**Computed ionisation energy, mean nearest-neighbour distance, surface energy and minimum direct gap for films with (11-20) faces**

This entry collects 6 films with (11-20) faces. For each one I list the ionisation energy, mean nearest-neighbour distance, surface energy and minimum direct gap, calculated in GPAW 26.7.0 at the PBE level.

<table>
<tr><th>crystal</th><th>crystal structure</th><th>film</th><th>ionisation energy (eV)</th><th>mean nearest-neighbour distance (Å)</th><th>surface energy (J/m²)</th><th>minimum direct gap (eV)</th></tr>
<tr><td>Cd3SeS2(11-20)</td><td>P3m1</td><td>8.5 Å</td><td>5.9</td><td>2.525</td><td>0.30</td><td>1.53</td></tr>
<tr><td>ZnCdTe2(11-20)</td><td>R3m</td><td>4.5 Å</td><td>5.4</td><td>2.645</td><td>0.16</td><td>2.10</td></tr>
<tr><td>Ga2InAs3(11-20)</td><td>P3m1</td><td>8.4 Å</td><td>5.0</td><td>2.510</td><td>0.47</td><td>0.99</td></tr>
<tr><td>Na2PtC2(11-20)</td><td>P-3m1</td><td>4.5 Å</td><td>3.0</td><td>1.891</td><td>0.38</td><td>0.86</td></tr>
<tr><td>AlAgO2(11-20)</td><td>R-3m</td><td>8.7 Å</td><td>5.2</td><td>1.919</td><td>1.11</td><td>1.40</td></tr>
<tr><td>Cs2PtC2(11-20)</td><td>P-3m1</td><td>11.5 Å</td><td>1.9</td><td>2.166</td><td>0.23</td><td>1.11</td></tr>
</table>

The minimum direct gap runs from 0.86 eV for Na2PtC2(11-20) up to 2.10 eV for ZnCdTe2(11-20). Where the ionisation energy is higher, the minimum direct gap is usually larger too. The rule is not strict. I note Cd3SeS2(11-20) as an exception. Against ZnCdTe2(11-20), it has the higher ionisation energy (5.9 eV against 5.4 eV), while its minimum direct gap is smaller (1.53 eV against 2.10 eV).